Table: maximum gap near the Fermi level and defect formation energy of point defects in crystals that contain selenium

We look at 9 point defects in crystals that contain selenium. Their maximum gap near the Fermi level and defect formation energy were calculated with PBE+D3(BJ). The code was VASP 6.6.1.

| crystal | crystal structure | defect | max. gap near the Fermi level (eV) | defect formation energy (eV) |
|---|---|---|---|---|
| Mo4Se7S | Pm | Se-on-Mo antisite (site 1 of 4), cell of 24 atoms | 0.45 | 5.28 |
| W3MoSe7S | P3m1 | Se vacancy (site 7 of 7), cell of 35 atoms | 0.61 | 3.06 |
| InSe | P6_3/mmc | Se vacancy, −4.5% biaxial strain in the (0001) plane, cell of 31 atoms | 0.61 | 0.96 |
| SnSeS | P3m1 | S-on-Sn antisite, +0.8% biaxial strain in the (0001) plane, cell of 27 atoms | 0.80 | 2.30 |
| Ga8Se7S | P1 | Ga vacancy (site 7 of 8), cell of 31 atoms | 0.86 | 2.29 |
| W2SeS3 | Pmn2_1 | S-on-Se antisite, cell of 24 atoms | 0.91 | -0.61 |
| AlInSe2 | Cm | Al-on-In antisite (site 1 of 3), cell of 36 atoms | 1.18 | -0.40 |
| Al2SeS | R3m | Se-on-S antisite, cell of 28 atoms | 1.23 | 0.48 |
| SiSe2 | Ibam | Se vacancy, cell of 47 atoms | 1.50 | 1.52 |

The defect formation energy ranges from -0.61 eV for the S-on-Se antisite in W2SeS3 to 5.28 eV for the Se-on-Mo antisite in Mo4Se7S. There is a tendency here. A higher defect formation energy mostly means a smaller maximum gap near the Fermi level. The tendency does not hold for the Se vacancy in SiSe2 and the S-on-Se antisite in W2SeS3. The defect formation energy is 1.52 eV for the Se vacancy in SiSe2 and -0.61 eV for the S-on-Se antisite in W2SeS3. The maximum gap near the Fermi level is 1.50 eV for the Se vacancy in SiSe2 and 0.91 eV for the S-on-Se antisite in W2SeS3, so larger for the Se vacancy in SiSe2. The defect energies assume neutral defects. The reference for exchanged atoms is the pure elements.